**Entropy at 298 K, Young's modulus and volume per atom of crystals of space group Cm**

I calculated the entropy at 298 K, Young's modulus and volume per atom of 16 crystals of space group Cm with PET-OMAD-S, using UPET, and the table lists the results.

```
crystal      entropy at 298 K (J/(K·mol of atoms))  Young's modulus (GPa)  volume per atom (Å³)
B3SbAsP                                       16.6                  236.8                 14.10
Zn3CdS4                                       31.4                   74.4                 20.54
ZnCdSe2                                       40.2                   53.0                 25.15
B4P3N                                          9.8                  345.9                 10.12
Cd2SeS                                        40.1                   42.5                 26.40
Zn3CdO4                                       24.9                   83.3                 12.80
Mg3ZnSe4                                      35.2                   40.9                 25.19
Al2GaSb2P                                     31.8                   79.8                 25.65
Mg2TeSe                                       36.8                   32.9                 29.56
Na2In2Se3S                                    38.7                   61.6                 23.05
Ca2MgCd3Sb4                                   43.4                   55.8                 27.75
Al2GaAs2P                                     28.3                   96.2                 21.96
Mg4Te3Se                                      38.2                   31.4                 31.39
Zn3CdSe4                                      38.5                   60.9                 23.76
Al2GaPN2                                      16.6                  197.6                 13.38
ZnCd3Se4                                      42.0                   44.9                 26.63
```

A larger volume per atom mostly goes with a higher entropy at 298 K in this table. The entropy at 298 K of Mg2TeSe is lower than that of ZnCdSe2 (36.8 J/(K·mol of atoms) against 40.2 J/(K·mol of atoms)), even though Mg2TeSe has the larger volume per atom (29.56 Å³ against 25.15 Å³). Among the crystals that contain phosphorus, 5 in all, the entropy at 298 K averages 20.6 J/(K·mol of atoms). The remaining crystals average 37.2 J/(K·mol of atoms). The highest entropy at 298 K in the table belongs to Ca2MgCd3Sb4 (43.4 J/(K·mol of atoms)), the lowest to B4P3N (9.8 J/(K·mol of atoms)). In the series Zn3CdO4 24.9 J/(K·mol of atoms), Zn3CdS4 31.4 J/(K·mol of atoms), Zn3CdSe4 38.5 J/(K·mol of atoms) a single element is replaced by the next one down its group each time, and each replacement raises the entropy at 298 K.